# Crystals of two elements: density of states near the Fermi level, net spin moment per atom and degree of spin polarisation near the Fermi level

In this exercise we work with 11 crystals of two elements, whose density of states near the Fermi level, net spin moment per atom and degree of spin polarisation near the Fermi level were computed at the r2SCAN+rVV10 level in VASP. Structural relaxation was not part of these runs: it had been done before with PBEsol.

```
crystal    structure  DOS within 0.2 eV of the Fermi level (states/eV per atom)  net moment per atom (μB)  degree of spin polarisation (%)
SmS        rock salt                                                      1.050                       2.9                            82.69
CoCu            Cmmm                                                      0.631                       0.9                            57.31
YNi5          P6/mmm                                                      0.724                       0.3                            53.22
ScNi5         P6/mmm                                                      0.725                       0.3                            51.06
FePd3     Cu3Au type                                                      0.591                       1.1                            50.86
Co5Ir3          Cmm2                                                      1.081                       1.3                            45.79
LuFe2    cubic Laves                                                      0.991                       1.2                            44.55
Fe4Co           Fmmm                                                      0.445                       2.4                            43.86
MnNi3     Cu3Au type                                                      0.466                       1.4                            25.02
Mn3Sn       P6_3/mmc                                                      0.952                       2.1                            13.45
Co2Mo    cubic Laves                                                      0.964                       1.2                            11.03
```

At the top of the range stands Co5Ir3, with a density of states near the Fermi level of 1.081 states/eV per atom. At the bottom stands Fe4Co, with 0.445 states/eV per atom. If the crystals are sorted by density of states near the Fermi level, the net spin moment per atom column does not follow in any clear way.